The table listed the minimum direct gaps of 13 crystals of space group P-6m2, calculated with rSCAN in VASP. Structural relaxation had been carried out earlier with a different method, PBEsol. Mean atomic masses were taken from the composition given by each formula and were not part of the calculated results.

```
crystal,mean atomic mass (u),minimum direct gap (eV)
ScAlIn2O6,39.8,3.089
YSc2AlO6,30.2,3.998
BaLiAs,73.1,0.904
ScAlBi2O6,58.6,2.018
BaLiP,58.4,0.971
La2ScAlO6,44.6,3.781
Y2ScAlO6,34.6,3.590
Sc2AlInO6,32.8,3.297
Sc2ZnGeO6,32.4,0.340
Sc2ZnSnO6,37.0,0.756
BaSrO2,64.2,3.334
Sc2ZnSiO6,27.9,0.892
SiGe,50.4,0.805
```

In these data, the minimum direct gap did not follow the mean atomic mass in any recognisable way. No crystal in the table exceeded YSc2AlO6 in minimum direct gap, which came to 3.998 eV, and none fell below Sc2ZnGeO6, at 0.340 eV. Divided into the 6 crystals that contain aluminium and the remaining ones, the table gave mean values of minimum direct gap of 3.296 eV and 1.143 eV. Although the mean atomic mass of Sc2AlInO6 (32.8 u) was close to that of Sc2ZnGeO6 (32.4 u), the minimum direct gap differed markedly between them, 3.297 eV against 0.340 eV.